The table lists the shear modulus, transverse speed of sound and Poisson's ratio of 18 crystals that contain nitrogen, calculated with MACE-MPA-0 in MACE. Unlike the other columns, the mean atomic mass follows directly from the formula.

```
crystal     structure  shear modulus (GPa)  transverse speed of sound (km/s)  Poisson's ratio  mean atomic mass (u)
AlN         rock salt                  222                              7.36             0.16                 20.49
YScAlN3          P2/m                  110                              4.77             0.25                 33.81
Sc6InN7          R-3m                  136                              5.29             0.20                 34.47
Sc3S2N           Immm                   70                              4.30             0.21                 35.50
Sc2Ga5InN8      P-42m                   60                              3.34             0.30                 41.59
Nb2SiN3         P-3m1                  136                              4.41             0.30                 42.65
LuAl2N3          Immm                  128                              4.17             0.26                 45.16
ZrHfTi4N6        C2/m                  131                              4.26             0.28                 45.44
Al3InAs2N2       P3m1                   29                              2.58             0.35                 46.70
Ni8CN           Fm-3m                   82                              3.19             0.33                 49.56
Zr3Al2MoN2       P3m1                   70                              3.43             0.28                 56.45
ZrHfTiN3        P-3m1                  136                              3.90             0.28                 59.93
HfTiN2           P3m1                  144                              3.82             0.27                 63.59
Ta3V2N5          Amm2                  135                              3.39             0.32                 71.48
CrW3Mo2N6        C2/m                  189                              3.89             0.30                 73.29
La2TaN3O         Immm                   83                              3.19             0.30                 73.83
ZrHfN2           Fdd2                  148                              3.78             0.25                 74.43
GaIn5As3N3         Cm                   24                              1.98             0.36                 75.88
```

The table shows a tendency for the Poisson's ratio to decrease as the transverse speed of sound increases. Nb2SiN3 and ZrHfN2 go against this tendency: Nb2SiN3 has the higher transverse speed of sound (4.41 km/s against 3.78 km/s), yet its Poisson's ratio is higher (0.30 against 0.25). The transverse speed of sound peaks at 7.36 km/s for AlN and bottoms out at 1.98 km/s for GaIn5As3N3.